Calculated values of mean nearest-neighbour distance and density of states near the Fermi level for crystals of space group C2/m

The following table gives the mean nearest-neighbour distance and density of states near the Fermi level for 11 crystals of space group C2/m. These values come from PBEsol calculations carried out in GPAW. The column of mean atomic mass is determined by the formula, not by the calculations.

| crystal | mean nearest-neighbour distance (Å) | DOS within 0.2 eV of the Fermi level (states/eV per atom) | mean atomic mass (u) |
|---|---|---|---|
| Y4BiAsO4 | 2.424 | 0.132 | 70.35 |
| WN | 2.066 | 0.207 | 98.92 |
| ZrHfW2C4 | 2.211 | 0.284 | 85.68 |
| CuSnO3 | 1.977 | 0.318 | 46.05 |
| OsSe4 | 2.436 | 0.342 | 101.22 |
| Al4Pt3 | 2.471 | 0.372 | 99.02 |
| Ta2NbW2C5 | 2.175 | 0.393 | 88.25 |
| Cu3BiSe4 | 2.500 | 0.407 | 89.44 |
| InSn | 3.287 | 0.459 | 116.76 |
| In6FeMo | 2.879 | 0.582 | 105.09 |
| Ti2Mo3 | 2.669 | 1.037 | 76.72 |

The density of states near the Fermi level spans from 0.132 states/eV per atom for Y4BiAsO4 to 1.037 states/eV per atom for Ti2Mo3. Crystals with a higher density of states near the Fermi level tend to have a larger mean nearest-neighbour distance as well. CuSnO3 departs from this trend. Its density of states near the Fermi level is higher than that of Y4BiAsO4 (0.318 states/eV per atom against 0.132 states/eV per atom), yet its mean nearest-neighbour distance is smaller (1.977 Å against 2.424 Å).